For 11 crystals of 5 elements, the table gives the formation energy and band gap as calculated with r2SCAN in VASP. Unlike the other values, the mean atomic mass follows directly from the formula.

```
crystal               mean atomic mass (u)  formation energy (eV/atom)  band gap (eV)
YTaNbAlO8 (P2)                       43.14                     -3.2958            3.9
NaLaHfSnO6 (F-43m)                   55.51                     -2.9248            3.6
BaSrNbAlO6 (F-43m)                   44.08                     -3.3078            3.5
ScAl2GaIn2N6 (Cm)                    40.19                     -0.9635            2.0
Al4Cu4TeSe3S4 (P1)                   53.43                     -0.8055            1.7
GaAgHg2Se2S2 (Fmm2)                 100.10                     -0.3955            0.3
CdCu2SnSe2S2 (P1)                    72.53                     -0.4746            0.2
Si4Ge3Sn2Pb2C5 (Pm)                  65.13                      0.5573            0.0
CuAgHgSnTe4 (I-4)                   125.14                     -0.1905            0.0
CdAg2SnTe2Se2 (Ama2)                107.50                     -0.2540            0.0
TaNb2AlCN3 (Pmm2)                    55.97                     -0.9521            0.0
```

ScAl2GaIn2N6 and TaNb2AlCN3 have nearly the same formation energy (-0.9635 eV/atom and -0.9521 eV/atom), but clearly different band gaps (2.0 eV and 0.0 eV). Most crystals that have a higher formation energy show a smaller band gap. Compare GaAgHg2Se2S2 with TaNb2AlCN3: GaAgHg2Se2S2 has the higher formation energy, -0.3955 eV/atom against -0.9521 eV/atom, while its band gap of 0.3 eV is larger than the 0.0 eV of TaNb2AlCN3. The 3 crystals that contain oxygen have a mean band gap of 3.7 eV, the others one of 0.5 eV.